# Point defects in crystals that contain zinc: maximum gap near the Fermi level and maximum atomic spin moment

Listed below are the maximum gap near the Fermi level and maximum atomic spin moment of 8 point defects in crystals that contain zinc. All values were obtained from HSE06+D3(BJ) calculations in VASP. Prior to these calculations, the crystal structures were relaxed with r2SCAN.

| crystal | crystal structure | defect | max. gap near the Fermi level (eV) | max. spin moment of an atom (μB) |
|---|---|---|---|---|
| Mg3Zn2CdO6 | P3m1 | Mg vacancy (site 2 of 3), cell of 35 atoms | 1.51 | 0.49 |
| MgZnSe2 | P3m1 | Zn vacancy (site 3 of 3), cell of 35 atoms | 2.12 | 0.35 |
| ZnCd2SeS2 | Imm2 | Au-doped, cell of 30 atoms | 1.12 | 0.24 |
| Mg3ZnSi4N8 | P1 | 6.25% O | 3.23 | 0.23 |
| Mg6ZnCdO8 | P2/m | H interstitial, cell of 33 atoms | 2.74 | 0.18 |
| MgZnO2 | P4/mmm | Zn vacancy, cell of 31 atoms | 3.13 | 0.14 |
| MgZnSiO4 | Imma | In-doped, cell of 56 atoms | 4.17 | 0.07 |
| ZnS | wurtzite | Al-doped, cell of 36 atoms | 3.11 | 0.02 |

In general, the maximum atomic spin moment is smaller where the maximum gap near the Fermi level is larger. An exception is Mg3ZnSi4N8 with 6.25% O: its maximum gap near the Fermi level is larger than that of Al-doped ZnS (3.23 eV against 3.11 eV), yet its maximum atomic spin moment is larger (0.23 μB against 0.02 μB). A mean maximum gap near the Fermi level of 1.79 eV is found for the 3 crystals that contain cadmium, and one of 3.15 eV for the rest.